Consider the 12 point defects in crystals that contain oxygen in the table below, whose change in volume per atom and substitution energy have been obtained from SevenNet-l3i5+D3(BJ) calculations run in SevenNet.

| crystal | crystal structure | defect | change in volume (%) | substitution energy (eV) |
|---|---|---|---|---|
| SrCO3 | R-3c | Mg-doped, cell of 40 atoms | −5.42 | 1.78 |
| Y2O3 | Ia-3 | Sc-doped, cell of 40 atoms | −1.40 | 0.18 |
| Na2O | antifluorite | Li-doped, cell of 48 atoms | −1.21 | −0.42 |
| MgCdSn2O6 | R3 | Ga-doped, cell of 40 atoms | −0.98 | 0.78 |
| ZrHfGe2O8 | I-4m2 | Al-doped, cell of 36 atoms | −0.10 | −1.36 |
| La2MgGeO6 | R-3 | Al-doped, cell of 40 atoms | −0.02 | −2.02 |
| HfSiO4 | I4_1/amd | Zr-doped, cell of 36 atoms | 0.50 | 0.65 |
| LaClO | P4/nmm | F-doped, cell of 24 atoms | 0.98 | 0.75 |
| CdO | P4_2/mnm | F-doped, cell of 32 atoms | 1.03 | −1.28 |
| ScTaSiGeO8 | I-4m2 | Zr-doped, cell of 48 atoms | 1.60 | −0.21 |
| AlClO | Pmmn | N-doped, cell of 24 atoms | 2.19 | 4.63 |
| Ca3GeO | Pm-3m | Se-doped, cell of 40 atoms | 5.24 | 5.11 |

In this set of crystals, knowing the change in volume per atom tells us little about the substitution energy. The substitution energy ranges from −2.02 eV for Al-doped La2MgGeO6 up to 5.11 eV for Se-doped Ca3GeO. The defects are neutral, and their energies refer to atoms exchanged with the pure elements.